### Band gaps of crystals of three elements

We ran HSE06@PBE calculations in GPAW for 14 crystals of three elements. The table shows the resulting band gaps. All crystal structures had been relaxed with PBEsol before these calculations. Mean atomic masses come from the formulas, not from the calculations.

```
crystal      structure  mean atomic mass (u)  band gap (eV)
K2MgF4          I4/mmm                    25            8.9
MgHfO3             R3c                    50            7.0
AlPO4          P-42_1m                    20            5.8
BaHF      half-Heusler                    52            4.9
GaAl3N4             Cm                    26            4.9
TaO2F           P4/mmm                    58            3.4
KNaTe             Pnma                    63            2.9
BiSbO4          P2_1/c                    66            2.6
Si5PbN8           R-3m                    33            2.2
Zn3TeSe2         I-4m2                    80            2.0
NbAg3Se4         P-42m                    92            1.8
K2PtI6          P4/mnc                   115            1.4
Cd2TeSe         Pmc2_1                   108            1.3
Al4BSb5           Imm2                    73            1.0
```

Crystals with a higher mean atomic mass mostly have a smaller band gap. Not all crystals follow this. TaO2F has a higher mean atomic mass than Si5PbN8, 58 u against 33 u. Its band gap, 3.4 eV, is still larger than the 2.2 eV of Si5PbN8. The mean band gap is 5.7 eV for the 3 crystals that contain fluorine and 3.0 eV for the rest.